A look at elastic constant C44 and Poisson's ratio in crystals that contain aluminium

Here are 11 crystals that contain aluminium, each with its elastic constant C44 and Poisson's ratio. The numbers come from calculations with PBEsol, run in VASP.

| crystal | C44 (GPa) | Poisson's ratio |
|---|---|---|
| CdAl2O4 (spinel) | 100 | 0.3350 |
| AlGa3O6 (R3) | 91 | 0.2957 |
| ScAlO3 (R-3) | 89 | 0.2446 |
| Al2Te3 (R-3c) | 22 | 0.3067 |
| LiAlPtSn (F-43m) | 33 | 0.4060 |
| Y2ScAlO6 (P4/mmm) | 91 | 0.2549 |
| LuScAl2O6 (P-3m1) | 135 | 0.2874 |
| Al2Au (CdI2 type) | 76 | 0.3067 |
| YSc2AlN4 (R-3m) | 136 | 0.2325 |
| ScAlIn2N4 (P3m1) | 53 | 0.3321 |
| Al2GaN3 (P-3m1) | 163 | 0.1958 |

Of all the crystals here, LiAlPtSn has the highest Poisson's ratio, at 0.4060. Al2GaN3 has the lowest, at 0.1958. Look down the table, and a pattern appears. A higher Poisson's ratio generally goes with a lower elastic constant C44. CdAl2O4 and ScAlO3 break the pattern. The Poisson's ratio of CdAl2O4, 0.3350, is higher than the 0.2446 of ScAlO3. Even so, its elastic constant C44 is higher: 100 GPa against 89 GPa. Crystals that contain nitrogen number 3 here. They have a mean Poisson's ratio of 0.2535, while the others have one of 0.3046.